**Crystals of space group Fmm2 that contain silicon and their calculated volume per atom, lattice parameter c and lattice parameter b**

The values in the table come from PBE calculations in the unnamed code and give the volume per atom, lattice parameter c and lattice parameter b of 11 crystals of space group Fmm2 that contain silicon.

| crystal | volume per atom (Å³) | c (Å) | b (Å) |
|---|---|---|---|
| SiGe4Sn3 | 27.854 | 12.14 | 8.570 |
| Si4GeSn3 | 26.161 | 11.95 | 8.425 |
| Si3Ge4Sn | 23.777 | 11.48 | 8.150 |
| Si4Ge3Sn | 23.294 | 11.43 | 8.092 |
| NiIr3Si2Ge2 | 14.094 | 10.31 | 7.377 |
| V4Co2Ni2SiGe3 | 14.040 | 11.06 | 7.807 |
| Co2Ni2Si7Sn | 13.983 | 11.04 | 7.802 |
| V4Co2Ni2Si3Ge | 13.661 | 10.96 | 7.738 |
| VWMoSi6 | 13.393 | 13.56 | 7.853 |
| Co2Ni2Si7Ge | 13.338 | 10.90 | 7.667 |
| AlCo2Ni2Si7 | 13.229 | 10.85 | 7.661 |

SiGe4Sn3 has the largest lattice parameter b in the table, 8.570 Å, and NiIr3Si2Ge2 has the smallest, 7.377 Å. In most cases, a crystal with a larger lattice parameter c also has a larger lattice parameter b.

An exception is VWMoSi6: its lattice parameter c of 13.56 Å is larger than that of Si4GeSn3 (11.95 Å), while its lattice parameter b of 7.853 Å is smaller than that of Si4GeSn3 (8.425 Å). For the crystals that contain nickel, 6 in number, the mean lattice parameter b is 7.675 Å, while the remaining crystals average 8.218 Å.